The table below lists the distance to the site's neighbours and change in volume per atom of 9 point defects in crystals that contain zirconium, all calculated with PBE+D3(BJ) in VASP.

```
crystal,crystal structure,defect,mean distance to neighbours (Å),change in volume (%)
ZrHf2S6,P-3m1,"I-doped, cell of 36 atoms",2.9244,2.0
ZrTiSeS3,P3m1,"Sb-doped, cell of 24 atoms",2.7963,0.4
ZrSn4Se2S8,P3m1,25% Bi,2.7731,1.3
Zr2HfSeS5,P3m1,"As-doped, cell of 36 atoms",2.7358,-0.6
ZrHf3Te3Se5,Pm,"Cl-doped, cell of 24 atoms",2.6882,-0.5
Zr2HfSe6,C2/m,"Ta-doped, cell of 36 atoms",2.6044,-1.6
ZrHfTi2Se8,P2/m,"P-doped, cell of 24 atoms",2.5482,-1.6
ZrHfSe4,P2_1/m,6.25% P,2.5378,-1.8
Zr2TeS3,P3m1,"8.33% P, +3% biaxial strain in the (0001) plane",2.4724,0.2
```

Of all crystals in the table, I-doped ZrHf2S6 has the largest distance to the site's neighbours (2.9244 Å) and Zr2TeS3 with 8.33% P the smallest distance to the site's neighbours (2.4724 Å). On the whole, the change in volume per atom and the distance to the site's neighbours go up together: a larger change in volume per atom tends to come with a larger distance to the site's neighbours. The trend breaks for Zr2TeS3 with 8.33% P and Ta-doped Zr2HfSe6. Zr2TeS3 with 8.33% P has a change in volume per atom of 0.2 % and Ta-doped Zr2HfSe6 one of -1.6 %, yet the distance to the site's neighbours is 2.4724 Å for Zr2TeS3 with 8.33% P and 2.6044 Å for Ta-doped Zr2HfSe6, so smaller for Zr2TeS3 with 8.33% P.